Crystals of four elements compared by formation energy and effective hole mass

For 10 crystals of four elements, the table gives formation energy and effective hole mass. The values come from PBEsol calculations that I run in GPAW 26.7.0. I include the mean atomic mass for comparison, but it comes straight from the formula, not from the calculations.

| crystal | formation energy (eV/atom) | mean atomic mass (u) | hole mass (mₑ) |
|---|---|---|---|
| CsK3SeS5 (Cm) | −0.8424 | 48.9 | 2.19 |
| CaSn2PbO6 (P4mm) | −1.8245 | 58.1 | 1.47 |
| Al2In2BAs5 (Cm) | −0.1438 | 66.9 | 0.10 |
| AlInAsP (Pmm2) | −0.3439 | 61.9 | 0.18 |
| Al5InAs5P (Cm) | −0.4112 | 54.6 | 0.23 |
| BaSnPCl (R3m) | −1.1666 | 80.6 | 0.85 |
| HfTiSi2O8 (Imm2) | −2.8828 | 34.2 | 1.66 |
| Na10In2Se7S (Pm) | −0.9796 | 52.2 | 0.49 |
| SrCaCd4P4 (C2/m) | −0.6014 | 70.1 | 0.16 |
| Al2Ga2SbAs3 (R3m) | −0.2745 | 67.5 | 0.10 |

- The formation energy is highest for Al2In2BAs5, at −0.1438 eV/atom, and lowest for HfTiSi2O8, at −2.8828 eV/atom.
- On the whole, the effective hole mass falls as the formation energy rises: where the formation energy is higher, the effective hole mass tends to be smaller.
- Against this tendency, CsK3SeS5 has a higher formation energy than CaSn2PbO6 (−0.8424 eV/atom against −1.8245 eV/atom) and yet a larger effective hole mass (2.19 mₑ against 1.47 mₑ).
- The mean formation energy is −0.2933 eV/atom among the crystals that contain arsenic (there are 4) and −1.3829 eV/atom among the others.